# Crystals of space group Cm compared by mean nearest-neighbour distance and density

Calculations with AM05 in SIESTA give the mean nearest-neighbour distance and density of the 8 crystals of space group Cm collected in the table. The mean atomic mass needs no calculation of this kind, since it follows from the formula alone.

| crystal | mean atomic mass (u) | mean nearest-neighbour distance (Å) | density (g/cm³) |
|---|---|---|---|
| GaIn5SbAs5 | 95.02 | 2.613 | 5.463 |
| Bi3Sb | 187.17 | 3.038 | 9.095 |
| GaIn5Sb5As | 110.63 | 2.742 | 5.528 |
| Bi3As | 175.47 | 2.907 | 9.209 |
| Bi3P | 164.48 | 2.837 | 9.047 |
| AlGa3O6 | 33.21 | 1.868 | 5.323 |
| Si3Ge5 | 55.93 | 2.402 | 4.216 |
| Si5Sn7 | 80.95 | 2.547 | 4.725 |

The highest density in the table belongs to Bi3As, at 9.209 g/cm³, and the lowest to Si3Ge5, at 4.216 g/cm³. Crystals with a higher density mostly have a larger mean nearest-neighbour distance as well.

Compare Bi3As with Bi3Sb. The density of Bi3As is 9.209 g/cm³, that of Bi3Sb 9.095 g/cm³, and yet the mean nearest-neighbour distance of Bi3As (2.907 Å) is smaller than that of Bi3Sb (3.038 Å). The mean density is 9.117 g/cm³ for the 3 crystals that contain bismuth and 5.051 g/cm³ for the rest of the table. Along Bi3P 9.047 g/cm³, Bi3As 9.209 g/cm³, Bi3Sb 9.095 g/cm³, where one element moves down its group while the rest stay the same, the density follows no consistent direction.